The following table gives minimum direct gap, lattice parameter a and density for 10 crystals with the Heusler structure. Each value is a calculated one. The method is PBEsol, and the program is Quantum ESPRESSO 7.5.

| crystal | minimum direct gap (eV) | a (Å) | density (g/cm³) |
|---|---|---|---|
| Cs2BrCl | 4.829 | 8.31 | 4.4 |
| Cs2BrF | 4.809 | 8.00 | 4.7 |
| Cs2HgS | 1.884 | 8.25 | 5.9 |
| Cs2HgSe | 1.876 | 8.43 | 6.0 |
| NaLi2As | 1.599 | 6.38 | 2.9 |
| TiFe2Si | 0.410 | 5.63 | 7.0 |
| TaAlFe2 | 0.306 | 5.84 | 10.6 |
| NbAlFe2 | 0.214 | 5.85 | 7.7 |
| Ca2AuAs | 0.181 | 7.14 | 6.4 |
| Ca2AuSb | 0.166 | 7.39 | 6.6 |

There is an inverse trend between the density and the minimum direct gap. Crystals with a higher density mostly show a smaller minimum direct gap. An exception is TaAlFe2. Its density of 10.6 g/cm³ is higher than the 6.6 g/cm³ of Ca2AuSb. Its minimum direct gap of 0.306 eV is larger than the 0.166 eV of Ca2AuSb. The density ranges from 2.9 g/cm³ for NaLi2As to 10.6 g/cm³ for TaAlFe2.